The band gap and effective electron mass of 10 crystals that contain silicon were calculated with BLYP in VASP 6.6.1 and are gathered in the table that follows. All structures were first relaxed with r2SCAN, and the properties were then calculated on those geometries. No calculation lies behind the mean atomic mass, which is determined by the composition given in the formula.

| crystal | structure | band gap (eV) | electron mass (mₑ) | mean atomic mass (u) |
|---|---|---|---|---|
| Si3GeO8 | C2 | 4.94 | 0.6 | 23.7 |
| Si6GeSnO16 | C2 | 4.07 | 0.9 | 25.7 |
| SiGeO4 | Cc | 4.68 | 0.5 | 27.5 |
| Si3SnO8 | C2 | 3.64 | 0.8 | 27.6 |
| SiGe3N4O2 | P1 | 3.44 | 0.4 | 33.4 |
| SnSiO4 | P2 | 2.32 | 0.5 | 35.1 |
| SiGe5N8 | Pm | 2.65 | 0.3 | 35.9 |
| BaNa2SiSe4 | I-42m | 2.33 | 0.5 | 65.9 |
| ZnAu2SiS4 | I-42m | 0.40 | 0.1 | 77.0 |
| BaNa2SiTe4 | I-42m | 1.13 | 0.4 | 90.2 |

The band gap ranges from 0.40 eV for ZnAu2SiS4 to 4.94 eV for Si3GeO8. The mean atomic mass and the band gap largely move against each other, and a smaller band gap is found mostly among the crystals whose mean atomic mass is higher.

Among the crystals that break the pattern are SiGeO4 and Si6GeSnO16, where a higher mean atomic mass for SiGeO4 (27.5 u against 25.7 u) goes with a larger band gap (4.68 eV against 4.07 eV). Separating out the 6 crystals that contain oxygen gives a mean band gap of 3.85 eV for that group and 1.63 eV for the remainder. The calculations leave open whether all of these crystals can be prepared, and some of them exist only as computed structures.